Below are calculated minimum direct gap and effective electron mass for 7 crystals that contain gallium. Method: LDA, program: VASP 6.6.1. All structures come from an earlier relaxation with r2SCAN+D3(BJ). One caveat: these calculations say nothing about whether every crystal here can be made, and some are known only on paper.

\begin{tabular}{lrr}
\hline
crystal & minimum direct gap (eV) & electron mass (mₑ) \\
\hline
Al2GaB3N6 (P-6m2) & 1.7 & 0.784 \\
Ga4TeSe3 (Cm) & 0.5 & 0.102 \\
GaSe (P6\_3mc) & 0.7 & 0.101 \\
GaIn2Se3 (P1) & 0.3 & 0.071 \\
AlGa2BN4 (Pmm2) & 2.4 & 0.305 \\
Ga2TeSe (P6\_3mc) & 0.4 & 0.106 \\
AlGa2BP4 (Pmm2) & 1.5 & 0.354 \\
\hline
\end{tabular}

AlGa2BN4 has the largest minimum direct gap in the table at 2.4 eV, and GaIn2Se3 the smallest at 0.3 eV. There is a rough trend. A larger effective electron mass usually comes with a larger minimum direct gap.

Compare Ga2TeSe and GaSe: Ga2TeSe has an effective electron mass of 0.106 mₑ and GaSe one of 0.101 mₑ, so Ga2TeSe has the larger effective electron mass. Its minimum direct gap is smaller, though: 0.4 eV for Ga2TeSe, 0.7 eV for GaSe. Averaged over the 4 crystals that contain selenium, the minimum direct gap is 0.5 eV. For the rest it is 1.9 eV.